# Calculated mean nearest-neighbour distance and ionisation energy, sheets that contain antimony

This data set holds 9 sheets that contain antimony with their mean nearest-neighbour distance and ionisation energy, all calculated with rev-vdW-DF2 using CP2K.

```
crystal             form  mean nearest-neighbour distance (Å)  ionisation energy (eV)
SnSb2Te4    single layer                               3.1045                     5.0
BiSbTe3     single layer                               3.0604                     5.2
GeSb2Te4    single layer                               3.0144                     5.1
AlCuSb4Te8      2 layers                               2.9218                     3.6
SbSBr       single layer                               2.8060                     6.5
GeBiSbSe4   single layer                               2.7851                     5.8
InGeSbSe4   single layer                               2.7428                     5.7
YGeSbSe4    single layer                               2.7190                     6.1
BiSbS3      single layer                               2.6869                     6.2
```

The largest mean nearest-neighbour distance in the table belonged to SnSb2Te4 (3.1045 Å), the smallest to BiSbS3 (2.6869 Å). In most pairs of crystals, the one with the larger mean nearest-neighbour distance had the lower ionisation energy. An example that did not follow was BiSbTe3 against AlCuSb4Te8. The mean nearest-neighbour distance was 3.0604 Å for BiSbTe3 and 2.9218 Å for AlCuSb4Te8, yet the ionisation energy of BiSbTe3 (5.2 eV) was higher than that of AlCuSb4Te8 (3.6 eV).